The table lists surface energy and mean nearest-neighbour distance for 12 films with (10-10) faces, calculated with PET-OMat-S in UPET 0.3.1.

| crystal | crystal structure | film | surface energy (J/m²) | mean nearest-neighbour distance (Å) |
|---|---|---|---|---|
| BP(10-10) | wurtzite | 8.3 Å | 1.6 | 1.9145 |
| Nb2CN(10-10) | R-3m | 4.5 Å | 2.5 | 2.0438 |
| BaZnO2(10-10) | P3_121 | 6.8 Å | 0.7 | 2.0819 |
| LuF3(10-10) | P-3m1 | 10.1 Å | 0.4 | 2.1892 |
| TiNbAlC(10-10) | P-3m1 | 13.3 Å | 2.6 | 2.2969 |
| GaP(10-10) | wurtzite | 13.3 Å | 0.6 | 2.3516 |
| NbCu(10-10) | NiAs type | 3.4 Å | 1.8 | 2.4193 |
| AlAs(10-10) | wurtzite | 7.0 Å | 0.6 | 2.4217 |
| TiNb3Al2Ru6(10-10) | P-3m1 | 11.3 Å | 2.5 | 2.5901 |
| Zn(10-10) | hcp | 11.4 Å | 0.5 | 2.7113 |
| TaAl(10-10) | R-3m | 6.8 Å | 1.7 | 2.7850 |
| LaY(10-10) | R-3m | 4.2 Å | 0.9 | 3.5036 |

Of all entries, LaY(10-10) reaches the largest mean nearest-neighbour distance (3.5036 Å), while BP(10-10) has the smallest (1.9145 Å). No clear relation between surface energy and mean nearest-neighbour distance appears in this table.